### Screening results: net spin moment per atom, volume per atom and band gap on the k-point mesh for crystals of space group Cm that contain oxygen

For this screening we calculated the net spin moment per atom, volume per atom and band gap on the k-point mesh of 11 crystals of space group Cm that contain oxygen using PBE+U as implemented in VASP 6.6.1, and the results are collected in the table. Gaps under 0.1 eV are given as zero.

```
crystal      net moment per atom (μB)  volume per atom (Å³)  gap on the k-point mesh (eV)
VZn3AlO6                         0.00                 11.32                           1.6
Mg3VGaO6                         0.00                 11.56                           1.6
Cr6Cu2B4O17                      0.00                 12.59                           0.5
CdCo7O8                          0.19                 12.69                           0.7
LiV4Bi5O18                       0.00                 13.06                           2.1
Mn3GaInO6                        0.00                 13.13                           0.5
K3Ti7FeO17                       0.18                 13.18                           2.4
Ta2MnO7                          0.09                 13.37                           0.0
RbCr3P5O19                       0.21                 14.39                           0.0
RbMn3As5O19                      0.32                 14.98                           0.7
Ba5V2BiO10                       0.17                 16.94                           1.2
```

Crystals with a larger volume per atom mostly have a larger net spin moment per atom as well, though the trend is not strict. An exception to this trend shows up with Ta2MnO7 and CdCo7O8. Although Ta2MnO7 has the larger volume per atom of the two (13.37 Å³ against 12.69 Å³), its net spin moment per atom is smaller, at 0.09 μB against 0.19 μB. Splitting the table helps here: crystals that contain vanadium (4 of them) average 0.04 μB in net spin moment per atom, the remaining ones 0.14 μB. The volume per atom hardly separates Mn3GaInO6 from K3Ti7FeO17 (13.13 Å³ against 13.18 Å³), while the net spin moment per atom does, at 0.00 μB and 0.18 μB.